Results for crystals of space group Pm-3m that contain tellurium: Grüneisen parameter, bulk modulus, density and volume per atom

We calculated the Grüneisen parameter, bulk modulus, density and volume per atom of 13 crystals of space group Pm-3m that contain tellurium. The calculations used PET-OMAD-S and were run in UPET.

```
crystal,Grüneisen parameter at 300 K,bulk modulus (GPa),density (g/cm³),volume per atom (Å³)
Ca4TeS3,1.62,53.34,3.2,24.750
Sr4TeSe3,1.52,45.59,4.7,31.426
Sn3PbTe4,2.12,42.13,7.0,31.651
Ca3PbTe4,1.72,39.90,5.5,31.852
Ca4Te3Se,1.91,37.13,4.3,29.726
Li8TeS3,1.47,35.24,2.3,16.756
SrPb3Te4,1.93,35.12,7.4,34.216
BaSr3Te4,1.78,34.04,5.0,37.623
SrCa3Te4,1.76,33.45,4.6,32.434
Ba3SrTe4,1.72,32.42,5.2,40.548
Ba4Te3Se,1.75,32.33,5.2,40.355
Li8Te3S,1.20,28.22,3.2,20.380
K8Te3Se,1.17,14.82,2.5,42.197
```

The Grüneisen parameter ranges from 1.17 for K8Te3Se to 2.12 for Sn3PbTe4. Crystals with a higher density mostly have a larger Grüneisen parameter as well. Ca3PbTe4 and Ca4Te3Se go against this. Ca3PbTe4 has a higher density (5.5 g/cm³ against 4.3 g/cm³), yet its Grüneisen parameter is smaller (1.72 against 1.91). The mean Grüneisen parameter is 1.92 for the 3 crystals that contain lead, and 1.59 for the others.